Crystals of space group P31m: lattice parameter a and band gap

We tabulate the lattice parameter a and band gap for 18 crystals of space group P31m. Every entry was calculated. The method is PBE+D3(BJ), and the program is VASP.

| crystal | a (Å) | band gap (eV) |
|---|---|---|
| ZrHfBr3Cl3 | 6.60 | 0.0 |
| ZrTiBr3Cl3 | 6.51 | 0.0 |
| GaIn3TeSe2S | 6.90 | 0.4 |
| Ca6Sb3Br2Cl | 7.95 | 1.5 |
| Hf3TeSe2S3 | 6.38 | 0.2 |
| Ga6In6TeSe9S2 | 6.73 | 0.5 |
| La3ScGa2Te9 | 7.74 | 0.7 |
| Ca6As3Br2Cl | 7.49 | 1.8 |
| Hf3Te2SeS3 | 6.43 | 0.0 |
| Ga6In6Te5SeS6 | 6.80 | 0.0 |
| Al2GaIn3As3P3 | 7.03 | 0.5 |
| Pt3Se5S | 6.47 | 0.0 |
| GeSn2Pb3P6 | 6.82 | 0.4 |
| Cd2BiPTe6 | 7.06 | 0.0 |
| Ca6P3Br2Cl | 7.32 | 1.9 |
| Ge2SnPb3P6 | 6.70 | 0.3 |
| Ga3In9TeSe9S2 | 6.86 | 0.4 |
| Ca6Bi3Br2Cl | 8.08 | 1.0 |

Ca6Bi3Br2Cl has the largest lattice parameter a in the table, at 8.08 Å. Hf3TeSe2S3 has the smallest, at 6.38 Å. Crystals with a larger lattice parameter a mostly have a larger band gap as well. This is a tendency, not a strict rule. An exception: Cd2BiPTe6 has a lattice parameter a of 7.06 Å, above the 6.73 Å of Ga6In6TeSe9S2. Its band gap, 0.0 eV, is smaller than the 0.5 eV of Ga6In6TeSe9S2. In the series Ca6P3Br2Cl 7.32 Å, Ca6As3Br2Cl 7.49 Å, Ca6Sb3Br2Cl 7.95 Å, Ca6Bi3Br2Cl 8.08 Å, one element moves down its group. The lattice parameter a increases every time. 4 crystals contain calcium. Their mean lattice parameter a is 7.71 Å. The mean for the others is 6.79 Å.

The band gaps here come from PBE+D3(BJ). Such band gaps are usually smaller than measured ones. Not all of these crystals are known to be makeable. Calculations like these cannot decide that. Some exist only on paper.